This table records the density of states near the Fermi level, volume per atom and Fermi velocity calculated for 8 crystals of the Cu3Au type. VASP was used with optB88-vdW throughout.

```
crystal  DOS within 0.2 eV of the Fermi level (states/eV per atom)  volume per atom (Å³)  mean Fermi velocity (×10⁵ m/s)
Ni3Si                                                          0.6                  10.8                           1.451
Ni3Ge                                                          0.6                  11.4                           1.395
TiIr3                                                          0.7                  14.6                           4.643
Ti3Cu                                                          1.7                  15.5                           1.714
FeCu3                                                          1.5                  12.1                           1.646
Zr3Cu                                                          1.2                  19.9                           2.940
Ta3Rh                                                          1.2                  17.2                           3.700
LuAl3                                                          0.3                  18.4                           7.112
```

- The Fermi velocity tended to follow the volume per atom. Crystals whose volume per atom was larger generally showed a higher Fermi velocity.
- Zr3Cu and TiIr3 went against this. With a volume per atom of 19.9 Å³, Zr3Cu exceeded TiIr3, at 14.6 Å³, yet the Fermi velocity of Zr3Cu was 2.940 ×10⁵ m/s and thus lower than the 4.643 ×10⁵ m/s of TiIr3.
- The largest volume per atom in the table, 19.9 Å³, was found for Zr3Cu. The smallest, 10.8 Å³, was found for Ni3Si.